We calculated the band gap and effective electron mass of 14 crystals that contain magnesium with LDA, using CP2K, and collected the results in this table. The structures used here come from an earlier relaxation with PBEsol. Unlike the other columns, the mean atomic mass is simply worked out from each formula.

| crystal | mean atomic mass (u) | band gap (eV) | electron mass (mₑ) |
|---|---|---|---|
| Mg4Si2GeSnN8 (P1) | 28.55 | 2.920 | 0.30 |
| Mg2ZrTiO6 (I4mm) | 28.37 | 2.785 | 0.51 |
| MgSnO3 (R-3) | 38.20 | 2.592 | 0.27 |
| Mg2SiSnN4 (Pc) | 31.43 | 2.508 | 0.28 |
| Mg2Zn2SiGeO8 (Imm2) | 29.15 | 2.392 | 0.30 |
| MgGeO3 (C2/m) | 28.99 | 2.332 | 0.30 |
| Mg3CdO4 (P-43m) | 31.17 | 1.922 | 0.26 |
| MgGa3InCdO8 (R3m) | 42.05 | 1.808 | 0.22 |
| Mg3In2GeO8 (Cm) | 35.94 | 1.708 | 0.26 |
| Mg6Te3Se2S (Pm) | 59.89 | 1.695 | 0.17 |
| MgZnSe2 (R3m) | 61.91 | 1.399 | 0.11 |
| Mg2Zn3HgTe6 (P3m1) | 100.91 | 0.547 | 0.07 |
| MgZnPbS3 (P3m1) | 65.51 | 0.468 | 0.26 |
| MgZn5Te3S3 (P3m1) | 69.18 | 0.322 | 0.11 |

- In most cases, the crystals with a larger effective electron mass show a lower mean atomic mass.
- MgSnO3 doesn't follow this tendency: its effective electron mass is larger than that of Mg3CdO4 (0.27 mₑ against 0.26 mₑ), yet its mean atomic mass is higher (38.20 u against 31.17 u).
- Among these, Mg2ZrTiO6 has the largest effective electron mass (0.51 mₑ) and Mg2Zn3HgTe6 has the smallest effective electron mass (0.07 mₑ).
- The 3 crystals that contain tellurium have a mean effective electron mass of 0.12 mₑ, the others one of 0.28 mₑ.

Keep in mind that these results say nothing about whether each crystal can be made. Some are known only from calculations.